Crystals that contain selenium: minimum direct gaps

For 15 crystals that contain selenium, the minimum direct gaps were calculated with LDA in SIESTA 5.4.2. The results are listed in the table below. The crystal structures were relaxed beforehand with PBE+D3(BJ). Unlike the calculated properties, the mean atomic mass requires nothing beyond the formula.

```
crystal      structure  minimum direct gap (eV)  mean atomic mass (u)
Mo2SeS3           Pmm2                     1.24                  61.2
Ta3SeI7         P6_3mc                     0.58                 137.3
WSe2          P6_3/mmc                     1.59                 113.9
WMo2Se6             Cm                     1.36                  94.4
WMoSe3S           P3m1                     1.11                  91.5
Ga2TeSe           P3m1                     0.29                  86.5
W2Se3S              Cm                     1.42                 106.1
W5Se4S6             Cm                     1.68                  95.2
W4SeS7            P3m1                     1.49                  86.6
Zr3HfSe8          Pmm2                     0.69                  90.3
Hf2Se3S           P3m1                     1.08                 104.3
MoSe2         P6_3/mmc                     1.47                  84.6
W2SeS3             R3m                     1.54                  90.5
Re3Se4Cl           P-1                     1.15                 113.7
Al2Ga5InSe8       P3m1                     0.75                  71.8
```

Knowing the minimum direct gap of a crystal in this table does not allow a useful estimate of its mean atomic mass. The 7 crystals that contain tungsten have a mean minimum direct gap of 1.46 eV. For the others the mean is 0.91 eV. Of the crystals listed, W5Se4S6 has the largest minimum direct gap, 1.68 eV, and Ga2TeSe has the smallest, 0.29 eV.